The following table collects mean nearest-neighbour distance and density for 12 crystals that contain iridium. These are calculated values, obtained with SevenNet-0 using SevenNet. The mean atomic mass in the table is not a result of the calculations. It follows directly from the formula.

```
crystal     structure  mean atomic mass (u)  mean nearest-neighbour distance (Å)  density (g/cm³)
IrWMoO9          P4mm                  51.3                                 1.91             6.02
MnIr3      Cu3Au type                 157.9                                 2.70            18.89
IrRu5           P-6m2                 116.3                                 2.69            13.66
BaSrIrO4         I4mm                  68.7                                 2.19             7.55
NiIr3Si4           Pm                  93.5                                 2.40            11.19
Co3Ni3Ir          R3m                  77.9                                 2.49            11.02
HfVIr6          Fm-3m                 172.8                                 2.76            19.22
IrRu3            Imm2                 123.9                                 2.67            14.61
Sr4IrSbO8        C2/m                  56.6                                 2.15             6.25
HfIr        CsCl type                 185.4                                 2.84            17.36
Al2CuIr          P3m1                  77.4                                 2.49             8.92
Al2CoIr       Heusler                  76.3                                 2.56             9.86
```

The mean nearest-neighbour distance ranges from 1.91 Å for IrWMoO9 to 2.84 Å for HfIr. Crystals with a larger mean nearest-neighbour distance tend to have a higher mean atomic mass as well. We should not read too much into this tendency. For Al2CoIr the mean nearest-neighbour distance is 2.56 Å and for NiIr3Si4 it is 2.40 Å, so Al2CoIr has the larger mean nearest-neighbour distance. Its mean atomic mass, however, is lower, at 76.3 u against 93.5 u.

The calculations describe each crystal as if it existed, but they do not show that it can be made, and some of these crystals exist only on paper.